# Table of density, minimum direct gap and lattice parameter a for crystals with the zinc-blende structure

This table gives calculated values of the density, minimum direct gap and lattice parameter a for 6 crystals with the zinc-blende structure, obtained with PBEsol+D3 in SIESTA 5.4.2. The mean atomic mass is obtained from the formula alone and is not an outcome of the calculations.

| crystal | density (g/cm³) | minimum direct gap (eV) | a (Å) | mean atomic mass (u) |
|---|---|---|---|---|
| MgO | 2.77 | 3.419 | 4.5906 | 20 |
| BP | 2.97 | 3.400 | 4.5382 | 21 |
| SiC | 3.20 | 4.452 | 4.3678 | 20 |
| AlAs | 3.69 | 2.041 | 5.6853 | 51 |
| AlSb | 4.23 | 1.616 | 6.1590 | 74 |
| CdS | 4.94 | 1.261 | 5.7903 | 72 |

Of the crystals listed, SiC has the largest minimum direct gap, 4.452 eV, and CdS has the smallest, 1.261 eV. As a rule, a higher mean atomic mass goes with a smaller minimum direct gap, though not in every case. The tendency does not hold for AlSb and CdS. The mean atomic mass of AlSb, 74 u, is higher than that of CdS, 72 u, but its minimum direct gap, 1.616 eV, is larger than the 1.261 eV of CdS.